For 12 crystals that contain yttrium I ran PBEsol calculations in ABINIT. The table shows the resulting density of states near the Fermi level and volume per atom. The mean atomic mass column comes straight from the chemical formula, not from the calculations.

| crystal | structure | DOS within 0.2 eV of the Fermi level (states/eV per atom) | mean atomic mass (u) | volume per atom (Å³) |
|---|---|---|---|---|
| YSc3N | Pm-3m | 1.594 | 48 | 19.2 |
| LuY | R-3m | 1.409 | 132 | 29.0 |
| Y3O | P6_322 | 1.257 | 71 | 22.4 |
| YNi | Pnma | 0.742 | 74 | 19.4 |
| Y3AlO | Pm-3m | 0.554 | 62 | 20.4 |
| Y3InO | Pm-3m | 0.553 | 80 | 21.0 |
| YSe | rock salt | 0.489 | 84 | 23.0 |
| YS | rock salt | 0.443 | 60 | 20.3 |
| YTiO3 | cubic perovskite | 0.364 | 37 | 11.3 |
| YInCu2 | Heusler | 0.346 | 83 | 17.5 |
| YZn5 | P6/mmm | 0.316 | 69 | 16.2 |
| YSb | rock salt | 0.148 | 105 | 28.6 |

In general, the volume per atom and the mean atomic mass go up together here. Where the volume per atom is larger, the mean atomic mass tends to be higher too. One case that doesn't fit is Y3AlO compared with YInCu2. The volume per atom of Y3AlO is 20.4 Å³ and that of YInCu2 is 17.5 Å³, but the mean atomic mass of Y3AlO (62 u) is lower than the 83 u of YInCu2. Of all the entries, LuY comes out with the largest volume per atom (29.0 Å³), while the smallest volume per atom belongs to YTiO3 (11.3 Å³).